Electron affinity, ionisation energy and band gap of films that contain gallium: calculated values

For 6 films that contain gallium, the electron affinity, ionisation energy and band gap were computed at the vdW-DF2 level with SIESTA. The values are given in the table. All calculations used structures previously relaxed with r2SCAN.

| crystal | crystal structure | film | electron affinity (eV) | ionisation energy (eV) | band gap (eV) |
|---|---|---|---|---|---|
| Al4GaSb5(100) | Imm2 | 4.4 Å | 3.54 | 5.043 | 1.5 |
| LiGaSe2(110) | I-42d | 6.2 Å | 3.64 | 5.931 | 2.3 |
| GaCuSe2(110) | I-42d | 3.9 Å | 3.65 | 5.729 | 2.1 |
| AlGa2As2P(010) | Imm2 | 7.9 Å | 4.03 | 5.299 | 1.3 |
| GaIn2SbAs2(100) | Imm2 | 6.5 Å | 4.48 | 4.976 | 0.5 |
| ScAl2GaO6(10-10) | P-3m1 | 5.4 Å | 4.52 | 6.686 | 2.2 |

Among these crystals, the electron affinity was largest for ScAl2GaO6(10-10), with 4.52 eV, and smallest for Al4GaSb5(100), with 3.54 eV. The electron affinity and the ionisation energy did not follow each other in any evident way.